Below you'll find the volume per atom and density of 17 crystals that contain lead. Everything was calculated in VASP 6.6.1 at the PBE level. Just to be clear, the mean atomic mass comes from the formula, not from the calculations.

```
crystal,volume per atom (Å³),density (g/cm³),mean atomic mass (u)
AgPbF4 (P6/mmm),13.92,7.8,65.2
PbB2 (P4/nmm),14.67,8.6,76.3
PbO2 (R-3m),14.91,8.9,79.7
FePb2O4 (I4/mmm),15.93,8.0,76.3
LiPb2O3 (P6/mmm),18.85,6.9,78.2
PbF2 (CdI2 type),20.65,6.6,81.7
Li4PbBi (F-43m),21.53,5.7,74.0
LiPb (CsCl type),22.70,7.8,107.1
Pb2H (P4_2/nmc),23.68,9.7,138.5
Ta2PbO3 (P-6m2),24.19,7.1,102.8
MoPb2 (P6/mmm),24.38,11.6,170.1
WPb3 (P6_3/mmc),25.82,12.9,201.4
PbSe (rock salt),30.02,7.9,143.1
SiPb2 (fluorite),30.09,8.1,147.5
WPb (zinc blende),31.53,10.3,195.5
Tb3YPb (P3m1),32.82,7.8,154.6
PbI7 (Fm-3m),35.84,6.3,136.9
```

In most cases, a crystal with a larger volume per atom also has a higher mean atomic mass. One exception is PbI7 against MoPb2: PbI7 has the larger volume per atom (35.84 Å³ versus 24.38 Å³), but its mean atomic mass is lower, 136.9 u versus 170.1 u. Ta2PbO3 and MoPb2 show that matching volume per atom doesn't mean matching mean atomic mass: 24.19 Å³ and 24.38 Å³ for volume per atom, but 102.8 u and 170.1 u for mean atomic mass. If you split off the 4 crystals that contain oxygen, their average volume per atom is 18.47 Å³, compared with 25.20 Å³ for the others. The largest volume per atom in the table belongs to PbI7, at 35.84 Å³, and the smallest to AgPbF4, at 13.92 Å³.